The formation energies of crystals that contain oxygen

For this exercise, the formation energies of 9 crystals that contain oxygen were calculated with PBEsol, using VASP, and collected in the table below. The mean atomic mass in the table was not a result of the calculations but followed directly from the formula.

```
crystal	structure	mean atomic mass (u)	formation energy (eV/atom)
Y2O3	C2/m	45.2	-3.67
Sr2LaTaO6	Pmm2	59.1	-3.04
TaBiO4	I4_1/amd	75.7	-2.15
Sr4Cu4Se2SOF4	I4mm	55.4	-2.06
NbW3O8	Cm	64.4	-2.04
CaSeO4	P6_222	30.5	-1.73
GaBiO3	C2/m	65.3	-1.56
Zn6CdO7	R3m	44.0	-1.39
CaCd5O6	P-62m	58.2	-1.38
```

Reading down the column, we found the highest formation energy for CaCd5O6 (−1.38 eV/atom) and the lowest formation energy for Y2O3 (−3.67 eV/atom). We found no clear connection between formation energy and mean atomic mass among these crystals.